Crystals of space group P-6m2: density and volume per atom

Calculated values (rVV10, VASP 6.6.1) of the density and volume per atom are listed for 7 crystals of space group P-6m2. Mean atomic mass: taken from the formula, not from the calculations.

```
crystal,mean atomic mass (u),density (g/cm³),volume per atom (Å³)
ScB2N3,18.1,2.91,10.3
K2ZnCdAs2,67.6,3.85,29.2
B2AsN,27.6,3.29,14.0
K2ZnCdP2,53.0,3.30,26.7
SnSeS,76.6,5.20,24.5
K2ZnCdBi2,112.3,5.16,36.1
K2ZnCdSb2,83.3,4.09,33.8
```

The largest volume per atom belongs to K2ZnCdBi2, at 36.1 Å³. The smallest belongs to ScB2N3, at 10.3 Å³. Mean atomic mass and volume per atom mostly rise together: a higher mean atomic mass usually means a larger volume per atom. This does not hold for SnSeS and K2ZnCdAs2. The mean atomic mass of SnSeS, 76.6 u, exceeds the 67.6 u of K2ZnCdAs2, but the volume per atom of SnSeS is smaller: 24.5 Å³ against 29.2 Å³. In the series K2ZnCdP2 26.7 Å³, K2ZnCdAs2 29.2 Å³, K2ZnCdSb2 33.8 Å³, K2ZnCdBi2 36.1 Å³, one element moves down its group, and the volume per atom rises at each step. Of the crystals, 4 contain potassium. Their mean volume per atom is 31.4 Å³, against 16.3 Å³ for the others.